The table below lists the elastic constant C13, elastic constant C12, elastic constant C44 and Poisson's ratio of 10 crystals of space group R-3, calculated with PET-OMAD-S in UPET 0.3.1.

| crystal | C13 (GPa) | C12 (GPa) | C44 (GPa) | Poisson's ratio |
|---|---|---|---|---|
| CaMgGe2O6 | 34.43 | 84.03 | 37.1 | 0.25 |
| MgGeO3 | 87.26 | 134.36 | 81.6 | 0.27 |
| AlInS3 | 54.24 | 68.28 | 28.3 | 0.32 |
| ZnSiO3 | 96.36 | 158.93 | 29.5 | 0.34 |
| CuAg4AuSn6 | 53.87 | 72.58 | 27.8 | 0.39 |
| MgGeS3 | 46.38 | 61.20 | 28.7 | 0.31 |
| MgSiO3 | 76.77 | 142.07 | 103.2 | 0.24 |
| CuAg5Sn6 | 50.86 | 71.53 | 26.7 | 0.40 |
| MgGeSe3 | 40.50 | 50.15 | 18.6 | 0.34 |
| CdSnO3 | 93.24 | 134.63 | 27.7 | 0.36 |

At 0.40, the Poisson's ratio of CuAg5Sn6 is the highest listed, whereas that of MgSiO3, at 0.24, is the lowest. There is a broad tendency for the elastic constant C44 to move opposite to the Poisson's ratio, so that a higher Poisson's ratio mostly comes with a lower elastic constant C44. Among the crystals that break the pattern are CuAg4AuSn6 and MgGeSe3, where a higher Poisson's ratio for CuAg4AuSn6 (0.39 against 0.34) goes with a higher elastic constant C44 (27.8 GPa against 18.6 GPa).